**Data memo: bulk modulus and mean nearest-neighbour distance of crystals that contain indium**

Scope: 8 crystals that contain indium. Quantities: bulk modulus and mean nearest-neighbour distance. Method: PBE, run in VASP 6.6.1.

| crystal | structure | bulk modulus (GPa) | mean nearest-neighbour distance (Å) |
|---|---|---|---|
| AlGa2InSb4 | Pm | 42.85 | 2.712 |
| Al2GaInSb4 | Pmm2 | 44.95 | 2.714 |
| In4SbAs2P | Pmm2 | 46.93 | 2.658 |
| In4SbAsP2 | P-42m | 49.19 | 2.652 |
| InAs | rock salt | 61.59 | 2.877 |
| Ga3In2P5 | Imm2 | 68.16 | 2.417 |
| Sc2GaInN4 | P-42m | 138.59 | 2.056 |
| Sc2GaInN4 | Cmmm | 178.20 | 2.210 |

Crystals with a higher bulk modulus mostly have a smaller mean nearest-neighbour distance. The tendency does not hold for InAs and AlGa2InSb4. Although InAs has the higher bulk modulus, 61.59 GPa against 42.85 GPa, its mean nearest-neighbour distance of 2.877 Å is larger than the 2.712 Å of AlGa2InSb4. The bulk modulus is highest for Sc2GaInN4 (Cmmm), at 178.20 GPa, and lowest for AlGa2InSb4, at 42.85 GPa. The 4 crystals that contain antimony have a mean bulk modulus of 45.98 GPa. The others average 111.63 GPa.